Here we look at 7 crystals that contain lutetium. Their effective hole mass and band gap were calculated with PBEsol, using VASP, and are given in the table. The mean atomic mass column is simply worked out from each formula.

\begin{tabular}{lrrr}
\hline
crystal & mean atomic mass (u) & hole mass (mₑ) & band gap (eV) \\
\hline
Lu2InSbO6 (R3) & 68 & 2.24 & 2.19 \\
LuAl2GaO6 (R3) & 39 & 3.16 & 3.89 \\
KLuTe2 (I4/mcm) & 117 & 0.80 & 1.50 \\
Lu2Te3 (R-3c) & 147 & 0.19 & 0.83 \\
Ba3Lu2S6 (I4/mmm) & 87 & 0.62 & 1.38 \\
LuGaO3 (cubic perovskite) & 59 & 0.77 & 2.97 \\
Lu2Se3 (R-3c) & 117 & 0.33 & 1.80 \\
\hline
\end{tabular}

The largest band gap we found belongs to LuAl2GaO6, at 3.89 eV. The smallest belongs to Lu2Te3, at 0.83 eV. When we compare the band gap with the mean atomic mass, we see that a larger band gap usually comes with a lower mean atomic mass. One case that goes against this is Lu2Se3 compared with Ba3Lu2S6. With a band gap of 1.80 eV against 1.38 eV, Lu2Se3 has the larger band gap, but its mean atomic mass of 117 u is higher than the 87 u of Ba3Lu2S6.

In general, PBEsol gives band gaps that are smaller than what is measured.